For 10 crystals of three elements, the table gives the elastic constant C13 and elastic constant C11 as calculated with PET-OMat-S. The calculations were run in UPET. The mean atomic mass follows from the formula of each crystal, so it is known before any calculation is run.

```
crystal           C13 (GPa)  C11 (GPa)  mean atomic mass (u)
Ti3CrN4 (P-6m2)       186.7      420.4                 31.45
Fe3Au3O8 (R32)        134.6      172.9                 63.32
CrFeO3 (R32)          130.0      324.2                 31.17
Fe5Co3Pt2 (R-3m)      108.2      253.5                 84.62
DyFeCo4 (P-6m2)        93.7      201.9                 75.68
LaZnAg (P-6m2)         40.7       94.9                104.05
Zn2TeS (R3m)           29.5       87.1                 72.60
Li2MgBi (P4/mmm)       12.3       69.1                 61.79
Tl5AgSe3 (P-62m)        5.6       26.2                151.85
Cs6AsP (P-6m2)          3.8       12.6                112.92
```

- In this table, a higher elastic constant C13 mostly goes along with a higher elastic constant C11.
- This does not hold for Fe3Au3O8 and Fe5Co3Pt2. Although Fe3Au3O8 has the higher elastic constant C13 of the two (134.6 GPa against 108.2 GPa), its elastic constant C11 is lower, at 172.9 GPa against 253.5 GPa.
- The highest elastic constant C13 in the table belongs to Ti3CrN4 (186.7 GPa), and the lowest to Cs6AsP (3.8 GPa).
- If only the 4 crystals that contain iron are considered, the mean elastic constant C13 is 116.6 GPa. The remaining crystals give a mean of 46.4 GPa.